I calculated the defect formation energy and density of states near the Fermi level of 9 silicon vacancies with r2SCAN, using VASP 6.6.1, and the table lists the results.

```
crystal,crystal structure,defect,defect formation energy (eV),DOS within 0.4 eV of the Fermi level (states/eV per atom)
HfTiTa2Si8,Pm,"Si vacancy (site 5 of 8), cell of 23 atoms",-0.5,0.28
Si4C,C2/m,"Si vacancy (site 2 of 4), cell of 29 atoms",1.3,0.09
ZrTiSi4,Amm2,"Si vacancy (site 4 of 4), cell of 29 atoms",1.5,0.28
LaSi,Pnma,"Si vacancy, cell of 31 atoms",2.3,0.82
HfTi7Si8,Pm,"Si vacancy (site 3 of 8), cell of 31 atoms",2.6,0.49
La2CuIr4Si3,P-4m2,"Si vacancy (5-fold site), cell of 29 atoms",3.8,0.45
Si5C,I-4m2,"Si vacancy (site 2 of 3), cell of 53 atoms",1.4,0.07
LiRh2Si2,P4/mbm,"Si vacancy, cell of 29 atoms",1.0,0.24
Cr6InSi,Pm-3,"Si vacancy, cell of 31 atoms",4.0,0.72
```

I see a general tendency for the defect formation energy to be higher in crystals whose density of states near the Fermi level is higher. The defect formation energy of the Si vacancy in HfTiTa2Si8 is lower than that of the Si vacancy in Si5C (-0.5 eV against 1.4 eV), even though the Si vacancy in HfTiTa2Si8 has the higher density of states near the Fermi level (0.28 states/eV per atom against 0.07 states/eV per atom). The Si vacancy in LaSi and the Si vacancy in La2CuIr4Si3 depart from the tendency as well. Although the Si vacancy in LaSi has the higher density of states near the Fermi level of the two (0.82 states/eV per atom versus 0.45 states/eV per atom), its defect formation energy (2.3 eV) is lower than that of the Si vacancy in La2CuIr4Si3 (3.8 eV).

All defects here are neutral. Their energies refer to atoms exchanged with the pure elements.